**Calculated maximum shift of a host atom, outward shift of the neighbours and defect formation energy of point defects in crystals that contain aluminium**

Here we collect calculated values of the maximum shift of a host atom, outward shift of the neighbours and defect formation energy for 9 point defects in crystals that contain aluminium. Every value comes from MACE-MPA-0+D3(BJ) calculations run in MACE.

```
crystal      crystal structure                                                                                         defect  max. shift of a host atom (Å)  mean outward shift of neighbours (Å)  defect formation energy (eV)
Al2TeSe                      –                                                     Se-on-Te antisite, sheet, cell of 36 atoms                           0.09                                  -0.1                         -0.93
Al3Ga2InAs6                 Cm                                              In-on-Al antisite (site 3 of 3), cell of 24 atoms                           0.18                                   0.1                          0.70
AlGaIn6N8                 P3m1                                                      N vacancy (site 1 of 4), cell of 31 atoms                           0.37                                  -0.1                          1.98
Al3Sb2As                  Imm2                                                                   Sb vacancy, cell of 29 atoms                           0.72                                  -0.6                          2.73
ScAlN2                  P4/mmm                                            N vacancy (next to 2 Al and 4 Sc), cell of 31 atoms                           0.15                                   0.1                          2.90
Y2Sc3AlN6                 C2/m                                                      N vacancy (site 1 of 2), cell of 35 atoms                           0.27                                   0.1                          3.00
Al2Se2BrCl                Pmm2  Al vacancy (next to 2 Cl and 4 Se), −1.2% biaxial strain in the (001) plane, cell of 23 atoms                           0.79                                   0.0                          3.03
Al3Ga2InN6                  Cm                                              In-on-Al antisite (site 3 of 3), cell of 36 atoms                           0.23                                   0.2                          3.28
Al2GaN3                   P3m1                                                      N vacancy (site 5 of 6), cell of 47 atoms                           0.09                                  -0.1                          5.61
```

We find no clear pattern linking the outward shift of the neighbours to the maximum shift of a host atom in this set. The 5 crystals that contain nitrogen have a mean maximum shift of a host atom of 0.22 Å, the others a mean of 0.45 Å. Here the defects carry no charge, and the energies assume that atoms are exchanged with the pure elements.